Calculations with PET-OMat-S in UPET give the density, mean nearest-neighbour distance and formation energy listed below for 18 crystals that contain selenium. The mean atomic mass is given by the formula of each crystal and does not come from the calculations.

| crystal | structure | density (g/cm³) | mean nearest-neighbour distance (Å) | mean atomic mass (u) | formation energy (eV/atom) |
|---|---|---|---|---|---|
| Na6ZnSe4 | P6_3mc | 3.121 | 2.7336 | 47.2 | -1.02 |
| Cu3SeC | Amm2 | 7.278 | 2.1152 | 56.3 | 0.51 |
| Ge2SeS | Pmm2 | 4.739 | 2.5749 | 64.1 | -0.21 |
| Sn4SeS7 | R3m | 4.365 | 2.6119 | 64.9 | -0.38 |
| LiSbSe2 | Cmme | 5.067 | 2.8177 | 71.7 | -0.62 |
| GaCuSe2 | I-42d | 5.345 | 2.4394 | 72.8 | -0.47 |
| AlAgSe2 | Pmn2_1 | 4.729 | 2.4239 | 73.2 | -0.53 |
| MgCdSe2 | Pmc2_1 | 4.311 | 2.6204 | 73.7 | -0.94 |
| Mg4Pb4SeS7 | Cm | 4.528 | 2.5841 | 76.8 | -0.89 |
| Cd3CoSe2S2 | Amm2 | 4.983 | 2.4733 | 77.3 | -0.44 |
| Cu2TeSe | P-6m2 | 7.303 | 2.6403 | 83.4 | -0.01 |
| Cd3TeSeS | Cc | 5.217 | 2.6442 | 96.0 | -0.56 |
| Ba4Se3S | Pm-3m | 4.656 | 3.3166 | 102.3 | -2.05 |
| CdSn2Te2Se | P3m1 | 6.291 | 2.9964 | 114.0 | -0.34 |
| ZnHgPbSe3 | P3m1 | 6.318 | 2.6602 | 118.3 | -0.38 |
| IrTeSe | Cm | 9.894 | 2.5650 | 132.9 | -0.27 |
| Hg4Se3S | P3m1 | 7.445 | 2.6699 | 133.9 | -0.17 |
| AuBiSe2 | R-3m | 9.476 | 2.8800 | 141.0 | -0.12 |

The highest formation energy in the table belongs to Cu3SeC, at 0.51 eV/atom, and the lowest to Ba4Se3S, at -2.05 eV/atom. Crystals with a higher density tend to have a higher formation energy as well. One exception concerns LiSbSe2 and Sn4SeS7. The density is higher for LiSbSe2 (5.067 g/cm³) than for Sn4SeS7 (4.365 g/cm³), while the formation energy of LiSbSe2, at -0.62 eV/atom, is lower than that of Sn4SeS7, at -0.38 eV/atom. The tendency is also not followed by GaCuSe2 relative to Ge2SeS. At 5.345 g/cm³, the density of GaCuSe2 is higher than that of Ge2SeS (4.739 g/cm³), whereas the formation energy of GaCuSe2, at -0.47 eV/atom, is lower than that of Ge2SeS, at -0.21 eV/atom.